**Computed shear modulus, longitudinal speed of sound and volume per atom of crystals that contain caesium**

We calculated the shear modulus, longitudinal speed of sound and volume per atom of 17 crystals that contain caesium with PET-OMAD-S. The runs were done in UPET. The table below collects the results.

```
crystal             structure  shear modulus (GPa)  longitudinal speed of sound (km/s)  volume per atom (Å³)
Cs4SnTe4                P-43m                 4.74                                 1.9                  49.0
Cs2RbI3                 P-3m1                 8.13                                 2.3                  44.2
Cs4I3Br                 Im-3m                 7.90                                 2.2                  43.9
CsSnI2Cl               P4/mmm                 8.50                                 2.6                  41.4
CsPbBr3      cubic perovskite                 7.40                                 2.5                  40.5
CsAg2I3                  Cmcm                 5.18                                 1.8                  38.8
CsRbGeI5Br               Imm2                 4.30                                 2.0                  38.4
CsPbBrCl2              P4/mmm                 7.29                                 2.7                  37.1
CsPbCl3      cubic perovskite                 9.89                                 3.0                  35.4
Cs2InAgBr6              Fm-3m                10.21                                 2.9                  32.5
CsSnP                  P6_3mc                16.98                                 3.3                  32.4
Cs2Cd2Br5Cl            I4/mmm                13.75                                 3.2                  32.2
Cs2HgO2                I4/mmm                 9.84                                 2.5                  27.4
CsKPtC2                  P2/m                16.10                                 3.5                  26.0
CsK3F4                  Pm-3m                14.23                                 3.8                  21.2
CsCaH3       cubic perovskite                22.11                                 4.1                  18.7
Cs2NaScF6               Fm-3m                20.54                                 3.9                  17.0
```

Crystals with a higher longitudinal speed of sound tend to have a higher shear modulus. The trend is not strict. The trend does not hold for CsPbBrCl2 and Cs2RbI3. CsPbBrCl2 has a longitudinal speed of sound of 2.7 km/s, which is higher than the 2.3 km/s of Cs2RbI3. Its shear modulus of 7.29 GPa is still lower than the 8.13 GPa of Cs2RbI3.